## Computed maximum gap near the Fermi level and maximum atomic spin moment for point defects in crystals that contain hafnium

The table lists the maximum gap near the Fermi level and maximum atomic spin moment of 9 point defects in crystals that contain hafnium, which we calculate with PBEsol in GPAW.

\begin{tabular}{lrrrr}
\hline
crystal & crystal structure & defect & max. gap near the Fermi level (eV) & max. spin moment of an atom (μB) \\
\hline
Hf3Si3N8 & R3 & N vacancy (next to 1 Si), cell of 27 atoms & 1.6 & 0.192 \\
ZrHfSi2O8 & I-4m2 & Sb-doped, cell of 36 atoms & 2.0 & 0.211 \\
HfO2 & Pca2\_1 & Mg-doped, cell of 24 atoms & 4.2 & 0.260 \\
ZrHfO4 & P2\_1/m & 12.5\% F & 3.5 & 0.288 \\
ZrHfSiGeO8 & I-4 & Hf vacancy, cell of 47 atoms & 4.0 & 0.315 \\
Hf3GeO8 & P-4m2 & Hf vacancy (site 2 of 2), cell of 23 atoms & 3.2 & 0.337 \\
Zr2HfTiO8 & Pm & H interstitial, cell of 25 atoms & 3.3 & 0.407 \\
HfTiO4 & P2\_1/m & 6.25\% F & 3.2 & 0.416 \\
HfTiAl4O10 & Amm2 & Ti interstitial, cell of 49 atoms & 2.6 & 0.464 \\
\hline
\end{tabular}

Of all crystals listed, the Ti interstitial in HfTiAl4O10 shows the largest maximum atomic spin moment, at 0.464 μB, while the N vacancy in Hf3Si3N8 shows the smallest, at 0.192 μB. We find no clear connection between the maximum atomic spin moment and the maximum gap near the Fermi level of these crystals. Separating the 3 crystals that contain titanium from the rest gives mean values of maximum atomic spin moment of 0.429 μB and 0.267 μB, respectively.